## Overview of Young's modulus, entropy at 298 K and heat capacity at 300 K for crystals of three elements

This page gives calculated Young's modulus, entropy at 298 K and heat capacity at 300 K for 15 crystals of three elements. The calculations were done in UPET at the PET-OMAD-S level. The mean atomic mass column is taken from the formula rather than from the calculations.

| crystal | structure | Young's modulus (GPa) | entropy at 298 K (J/(K·mol of atoms)) | mean atomic mass (u) | isobaric heat capacity at 300 K (J/(K·mol of atoms)) |
|---|---|---|---|---|---|
| Pd6SnPb | Fm-3m | 151.20 | 39.74 | 120.6 | 25 |
| Ti4Be3Ru | Im-3m | 159.70 | 21.81 | 39.9 | 21 |
| BaMg2Sb2 | P-3m1 | 58.72 | 39.72 | 85.9 | 24 |
| Na4SeS | P4/mmm | 37.80 | 35.19 | 33.8 | 25 |
| K4Br3Cl | Pm-3m | 21.24 | 47.53 | 53.9 | 26 |
| IrSbSe | P2_13 | 193.20 | 32.50 | 131.0 | 24 |
| Ti4FeRe3 | Im-3m | 202.72 | 28.80 | 100.7 | 23 |
| HfCo2Si2 | I4/mmm | 262.73 | 24.38 | 70.5 | 22 |
| In4AsP3 | P-4m2 | 77.18 | 33.86 | 78.4 | 23 |
| Zn3BeTe4 | P-43m | 69.37 | 36.96 | 89.4 | 23 |
| CsK3Cl4 | Pm-3m | 22.35 | 47.06 | 49.0 | 26 |
| ScTaO4 | P2/c | 187.93 | 18.12 | 48.3 | 19 |
| TaSi2C3 | I-4m2 | 216.30 | 14.85 | 45.5 | 16 |
| HfMoC2 | P-3m1 | 381.59 | 21.94 | 74.6 | 20 |
| Mg4SiGe | P4/mmm | 92.67 | 28.14 | 33.0 | 23 |

There is a rough trend that the entropy at 298 K is lower where the Young's modulus is higher. The trend breaks for Pd6SnPb and Na4SeS. Pd6SnPb has a Young's modulus of 151.20 GPa and Na4SeS one of 37.80 GPa, yet the entropy at 298 K is 39.74 J/(K·mol of atoms) for Pd6SnPb and 35.19 J/(K·mol of atoms) for Na4SeS, so higher for Pd6SnPb. In terms of Young's modulus, K4Br3Cl sits at the low end with 21.24 GPa and HfMoC2 at the high end with 381.59 GPa.